## Maximum atomic spin moment and maximum gap near the Fermi level of point defects in crystals that contain oxygen

The maximum atomic spin moment and maximum gap near the Fermi level in this table come from SCAN calculations in VASP 6.6.1 and cover 9 point defects in crystals that contain oxygen. Structure relaxation was done earlier with PBEsol, and I kept those structures here.

```
crystal     crystal structure                             defect  max. spin moment of an atom (μB)  max. gap near the Fermi level (eV)
KLaO2                    R-3m        K vacancy, cell of 27 atoms                               0.1                               4.496
La2Si3N4O3            P-42_1m                            8.33% B                               0.2                               2.755
TaVO5                    Pnma         Sn-doped, cell of 28 atoms                               0.2                               2.468
YScNb2O8                   P2  Nb interstitial, cell of 25 atoms                               0.4                               2.084
LaNbO4                 I4_1/a       La vacancy, cell of 23 atoms                               0.5                               3.553
Sr2HfTiO6                I4/m                            16.7% N                               0.6                               1.718
SiO2                     C2/c                            8.33% N                               0.6                               3.682
ZrHfO4                 I4_1md       Hf vacancy, cell of 23 atoms                               0.6                               2.883
Y2Ge2O7                  C2/m         Ti-doped, cell of 33 atoms                               0.9                               3.598
```

The largest maximum gap near the Fermi level in the table belongs to the K vacancy in KLaO2 (4.496 eV), the smallest to Sr2HfTiO6 with 16.7% N (1.718 eV). Between maximum atomic spin moment and maximum gap near the Fermi level there is no clear pattern in this table. Averaged over the 3 crystals that contain lanthanum, the maximum gap near the Fermi level is 3.601 eV, against 2.739 eV for the rest.